For 17 crystals that contain vanadium, the longitudinal speed of sound, Poisson's ratio and Young's modulus were calculated with MACE-MPA-0 in MACE 0.3.16. The results are given in the following table.

<table>
<tr><th>crystal</th><th>structure</th><th>longitudinal speed of sound (km/s)</th><th>Poisson's ratio</th><th>Young's modulus (GPa)</th></tr>
<tr><td>ZrV</td><td>Cmmm</td><td>4.41</td><td>0.390</td><td>63.1</td></tr>
<tr><td>VIrSi2</td><td>Pmc2_1</td><td>4.87</td><td>0.401</td><td>103.5</td></tr>
<tr><td>Ta4VCr2N7</td><td>C2/m</td><td>5.15</td><td>0.379</td><td>166.6</td></tr>
<tr><td>Nb4VSi</td><td>P4/mcc</td><td>5.37</td><td>0.364</td><td>124.5</td></tr>
<tr><td>VZn3</td><td>Cu3Au type</td><td>5.44</td><td>0.281</td><td>168.3</td></tr>
<tr><td>V2W</td><td>cubic Laves</td><td>5.67</td><td>0.301</td><td>262.0</td></tr>
<tr><td>Ti3VSi4Ge4</td><td>Imm2</td><td>5.70</td><td>0.282</td><td>141.4</td></tr>
<tr><td>V13Cu3</td><td>P4/mmm</td><td>5.82</td><td>0.353</td><td>141.8</td></tr>
<tr><td>V4GaNi4Si3</td><td>P-43m</td><td>6.22</td><td>0.329</td><td>155.8</td></tr>
<tr><td>Hf2Nb3VN6</td><td>P3m1</td><td>6.28</td><td>0.345</td><td>245.9</td></tr>
<tr><td>VRuSi</td><td>half-Heusler</td><td>6.44</td><td>0.360</td><td>154.6</td></tr>
<tr><td>TaVP2</td><td>Imm2</td><td>6.68</td><td>0.232</td><td>325.2</td></tr>
<tr><td>V3MoSi2</td><td>Fmm2</td><td>6.87</td><td>0.310</td><td>214.8</td></tr>
<tr><td>VGaO4</td><td>Cmmm</td><td>7.56</td><td>0.296</td><td>212.8</td></tr>
<tr><td>ZrTiV4Si12</td><td>P2</td><td>8.62</td><td>0.217</td><td>304.5</td></tr>
<tr><td>VMnAlB2</td><td>C2/m</td><td>8.70</td><td>0.240</td><td>342.5</td></tr>
<tr><td>VCrB4</td><td>Pmma</td><td>10.22</td><td>0.207</td><td>490.8</td></tr>
</table>

As a rule, though not without exceptions, the crystals with the higher Young's modulus are those with the lower Poisson's ratio. The tendency is not followed by Hf2Nb3VN6 and Ti3VSi4Ge4. Here Hf2Nb3VN6 has the higher Young's modulus, 245.9 GPa compared with 141.4 GPa, while its Poisson's ratio of 0.345 is higher than the value of 0.282 for Ti3VSi4Ge4.

Another case of this kind is found in Ta4VCr2N7 and V13Cu3. The Young's modulus of Ta4VCr2N7, 166.6 GPa, is higher than that of V13Cu3, 141.8 GPa. Nevertheless, the Poisson's ratio of Ta4VCr2N7 (0.379) is higher than that of V13Cu3 (0.353). The highest Poisson's ratio in the table belongs to VIrSi2 (0.401). The lowest belongs to VCrB4 (0.207). Despite closely similar values of Young's modulus (166.6 GPa for Ta4VCr2N7, 168.3 GPa for VZn3), the Poisson's ratio is 0.379 for Ta4VCr2N7 and 0.281 for VZn3.